**Computed bulk modulus and maximum zone-centre phonon frequency without LO shift of crystals of space group Imm2**

The table below holds calculated values of bulk modulus and maximum zone-centre phonon frequency without LO shift for 8 crystals of space group Imm2. All of them come from Stillinger-Weber runs in LAMMPS.

| crystal | bulk modulus (GPa) | max. phonon at Γ, no LO shift (cm⁻¹) |
|---|---|---|
| Zn2HgTe3 | 48 | 271 |
| ZnHg2Te2Se | 49 | 292 |
| Cd5TeSe4 | 51 | 255 |
| Hg5TeSe3S | 51 | 333 |
| Zn2HgSe3 | 60 | 324 |
| ZnCd4Se3S2 | 61 | 415 |
| ZnHg4Se3S2 | 61 | 408 |
| CdHg4S5 | 67 | 360 |

Crystals with a higher bulk modulus mostly have a higher maximum zone-centre phonon frequency without LO shift as well. Compare Cd5TeSe4 with ZnHg2Te2Se: Cd5TeSe4 has the higher bulk modulus (51 GPa versus 49 GPa) but the lower maximum zone-centre phonon frequency without LO shift (255 cm⁻¹ versus 292 cm⁻¹). The bulk modulus peaks at 67 GPa for CdHg4S5 and bottoms out at 48 GPa for Zn2HgTe3. The 4 crystals that contain tellurium have a mean bulk modulus of 50 GPa, the others one of 62 GPa.